I used Quantum ESPRESSO 7.5 with PBEsol to calculate the density of states near the Fermi level, transverse speed of sound and entropy at 298 K for 7 crystals of three elements. The table gives the values I obtained.

```
crystal	structure	DOS within 0.2 eV of the Fermi level (states/eV per atom)	transverse speed of sound (km/s)	entropy at 298 K (J/(K·mol of atoms))
NbAlCu2	Heusler	0.729	2.384	34
VMoC2	P-3m1	0.717	5.265	16
HfNbC	R3m	0.643	2.223	24
Ti3InN4	Pm-3m	0.461	4.880	19
LiIn2Rh	Heusler	0.362	2.235	35
Ti2VC3	I4/mmm	0.351	6.188	13
YInAg2	Heusler	0.343	1.825	45
```

When I compared the transverse speed of sound with the entropy at 298 K, a higher transverse speed of sound was most of the time linked to a lower entropy at 298 K. I noticed at least one case that does not fit. With 2.384 km/s, the transverse speed of sound of NbAlCu2 is higher than the 2.223 km/s of HfNbC, but the entropy at 298 K of NbAlCu2 is higher, at 34 J/(K·mol of atoms) against 24 J/(K·mol of atoms). The mean transverse speed of sound is 4.559 km/s among the 3 crystals that contain carbon and 2.831 km/s among those that do not.